We calculated the longitudinal speed of sound and static permittivity for 11 crystals of space group C2 that contain oxygen, using PBEsol in VASP, and collected the results in the table that follows.

| crystal | longitudinal speed of sound (km/s) | static relative permittivity |
|---|---|---|
| GeC3O8 | 7.258 | 7.4 |
| Mg3ZnSi4O12 | 7.250 | 7.4 |
| LaYSi2O7 | 6.557 | 10.6 |
| BPS2O2 | 6.470 | 7.2 |
| Al2BBiO6 | 5.417 | 16.4 |
| B3AsO6 | 5.716 | 9.4 |
| Si3SnO8 | 3.700 | 4.8 |
| CsRb3O4 | 3.116 | 6.6 |
| Li4ZrTiO6 | 7.577 | 37.7 |
| Ga3As2PO12 | 4.043 | 6.3 |
| SiGe2SnO8 | 3.230 | 5.8 |

If you run down the column, Li4ZrTiO6 has the highest longitudinal speed of sound at 7.577 km/s, and CsRb3O4 has the lowest at 3.116 km/s. The longitudinal speed of sound and the static permittivity go the same way on the whole, in that the higher the one, the higher the other, as a rule rather than without fail. The tendency does not hold for every pair. GeC3O8 has the higher longitudinal speed of sound (7.258 km/s against 5.417 km/s for Al2BBiO6), yet its static permittivity of 7.4 is lower than that of Al2BBiO6, at 16.4.